### Minimum direct gap and formation energy of crystals that contain niobium from calculation

For 15 crystals that contain niobium, the minimum direct gap and formation energy given below were calculated with PBEsol using SIESTA. The mean atomic mass needs no calculation beyond the formula itself.

| crystal | minimum direct gap (eV) | mean atomic mass (u) | formation energy (eV/atom) |
|---|---|---|---|
| NbFeSb (half-Heusler) | 1.1 | 90.17 | -0.328 |
| NbCu3Se2S2 (Cmm2) | 1.9 | 63.20 | -0.499 |
| Lu2TaNbO8 (P2) | 3.6 | 62.65 | -3.321 |
| LaNbS4 (I4_1/a) | 1.1 | 60.01 | -1.418 |
| Ba3NbAlO7 (I4mm) | 0.5 | 53.66 | -3.164 |
| LaNbO4 (I4_1/a) | 4.1 | 49.30 | -3.246 |
| LaScTaNbO8 (P2) | 3.5 | 48.81 | -3.280 |
| SrLaNbZnO6 (F-43m) | 2.9 | 48.08 | -2.887 |
| Nb2SnO6 (P-3m1) | 1.2 | 44.50 | -2.328 |
| CsNbF6 (R-3) | 5.6 | 42.48 | -3.295 |
| LiLaNb2O7 (I-4m2) | 1.7 | 40.33 | -2.968 |
| Nb2GeO6 (P-3m1) | 1.6 | 39.38 | -2.285 |
| LaNbSi2O8 (I-4m2) | 2.4 | 34.66 | -2.853 |
| Li2NbSbO6 (R-3) | 3.1 | 32.45 | -2.115 |
| Ca2ScNbO6 (Pmm2) | 2.6 | 31.40 | -3.206 |

The minimum direct gap ranges from 0.5 eV for Ba3NbAlO7 to 5.6 eV for CsNbF6. A larger minimum direct gap tends to go with a lower formation energy in this table. The tendency does not hold for NbCu3Se2S2 and Ba3NbAlO7. Although NbCu3Se2S2 has the larger minimum direct gap, 1.9 eV compared with 0.5 eV, its formation energy of -0.499 eV/atom is higher than the -3.164 eV/atom of Ba3NbAlO7.